# Crystals that contain neodymium: elastic constant C11, longitudinal speed of sound, Young's modulus and maximum zone-centre phonon frequency without LO shift

For 11 crystals that contain neodymium, elastic constant C11, longitudinal speed of sound, Young's modulus and maximum zone-centre phonon frequency without LO shift were calculated with PET-OMat-S using UPET 0.3.1. The results are given below.

```
crystal                    C11 (GPa)  longitudinal speed of sound (km/s)  Young's modulus (GPa)  max. phonon at Γ, no LO shift (cm⁻¹)
LaNdH6 (R-3m)                    161                                 4.6                     82                               1107.24
Nd2AlFeO6 (Fm-3m)                346                                 7.1                    290                                830.35
NdNiO3 (cubic perovskite)        320                                 6.2                    235                                658.87
NdFeCuSi3 (P-6m2)                191                                 5.8                    165                                411.67
NdFeAgSi3 (P-6m2)                114                                 4.6                     84                                407.20
NdIrGe3 (I4mm)                   147                                 4.0                    102                                254.25
LiNdMgHg (F-43m)                  44                                 2.8                     27                                245.38
KNdMgHg (F-43m)                   33                                 2.7                     30                                171.84
RbNdMgHg (F-43m)                  31                                 2.5                     25                                150.10
LaNdBi2 (R-3m)                    78                                 3.1                     60                                127.57
NdSn2Pb (P4/mmm)                  61                                 2.8                     37                                119.38
```

Nd2AlFeO6 has the highest elastic constant C11, at 346 GPa. RbNdMgHg has the lowest, at 31 GPa. Crystals with a higher elastic constant C11 tend to have a higher longitudinal speed of sound as well. Compared with NdFeAgSi3, NdIrGe3 has a higher elastic constant C11 (147 GPa against 114 GPa) but a lower longitudinal speed of sound (4.0 km/s against 4.6 km/s), contrary to the tendency. Mean elastic constant C11: 36 GPa for the 3 crystals that contain magnesium, 177 GPa for the remaining ones.